## Crystals of three elements: effective hole mass, mean nearest-neighbour distance, formation energy and density

VASP calculations with r2SCAN+rVV10 gave the effective hole mass, mean nearest-neighbour distance, formation energy and density of the 12 crystals of three elements set out in the table.

| crystal | structure | hole mass (mₑ) | mean nearest-neighbour distance (Å) | formation energy (eV/atom) | density (g/cm³) |
|---|---|---|---|---|---|
| CrHg2O4 | C2/c | 0.60 | 1.81 | -1.1604 | 7.638 |
| YGaO3 | Pnma | 1.21 | 2.03 | -3.1213 | 6.274 |
| Hf4SeS7 | P3m1 | 0.73 | 2.54 | -1.8448 | 6.213 |
| ZnPbSe2 | P-6m2 | 1.06 | 2.58 | -0.4793 | 5.821 |
| Mo2SeS3 | P2_1/m | 0.82 | 2.42 | -0.9778 | 5.413 |
| ZnSnTe2 | P-6m2 | 0.62 | 2.74 | -0.1753 | 4.881 |
| NaReO4 | I4_1/amd | 2.42 | 1.83 | -1.8699 | 4.793 |
| ZrSeS | P3m1 | 0.38 | 2.61 | -1.7189 | 4.617 |
| CrSb2F12 | P-1 | 2.56 | 1.91 | -2.5740 | 4.465 |
| GaBP2 | P-4m2 | 0.24 | 2.11 | -0.2740 | 3.803 |
| AlB2N3 | Fmm2 | 1.10 | 1.51 | -1.2374 | 2.512 |
| B3PN2 | Cmcm | 0.31 | 1.54 | -0.7076 | 2.266 |

The largest effective hole mass in the table belongs to CrSb2F12 (2.56 mₑ), and the smallest to GaBP2 (0.24 mₑ). There is a general tendency in the table for a higher formation energy to go with a smaller effective hole mass, although it does not hold for every pair. Compare ZnPbSe2 and ZrSeS. Although ZnPbSe2 has the higher formation energy (-0.4793 eV/atom, with -1.7189 eV/atom for ZrSeS), its effective hole mass is larger, at 1.06 mₑ against 0.38 mₑ.